Below are minimum direct gap, electron affinity and ionisation energy of 10 films that contain nitrogen. All values come from PBEsol calculations in VASP. Before the calculations, each structure was relaxed with r2SCAN.

| crystal | crystal structure | film | minimum direct gap (eV) | electron affinity (eV) | ionisation energy (eV) |
|---|---|---|---|---|---|
| NbN(110) | I4_1md | 17.5 Å | 0.285 | 2.7 | 2.963 |
| Sc2InN3(010) | Immm | 9.2 Å | 1.307 | 3.0 | 4.104 |
| ScInN2(11-20) | P3m1 | 5.3 Å | 1.116 | 3.6 | 4.428 |
| CdSiSbN(11-20) | P3m1 | 9.8 Å | 0.682 | 4.1 | 4.774 |
| Al2PN(100) | P-4m2 | 16.0 Å | 1.141 | 4.2 | 4.822 |
| AlBPN(11-20) | P3m1 | 11.1 Å | 1.484 | 3.5 | 4.983 |
| AlBN2(010) | Pmc2_1 | 10.1 Å | 2.274 | 3.1 | 5.316 |
| CsCSN(100) | Pnma | 12.3 Å | 4.220 | 1.4 | 5.566 |
| B4PN3(010) | Cm | 6.8 Å | 1.703 | 4.6 | 5.690 |
| P3N5(100) | Imm2 | 5.2 Å | 1.899 | 4.9 | 6.747 |

The highest ionisation energy is found for P3N5(100) and the lowest ionisation energy for NbN(110), at 6.747 eV and 2.963 eV. A larger minimum direct gap generally goes with a higher ionisation energy in this set. One exception is Sc2InN3(010) compared with CdSiSbN(11-20): its minimum direct gap is larger (1.307 eV against 0.682 eV), but its ionisation energy is lower (4.104 eV against 4.774 eV). The minimum direct gap is larger for AlBN2(010) (2.274 eV) than for B4PN3(010) (1.703 eV), but the ionisation energy is lower for AlBN2(010) (5.316 eV) than for B4PN3(010) (5.690 eV), so this pair is another exception. The 4 crystals that contain phosphorus have a mean ionisation energy of 5.561 eV, the others one of 4.525 eV.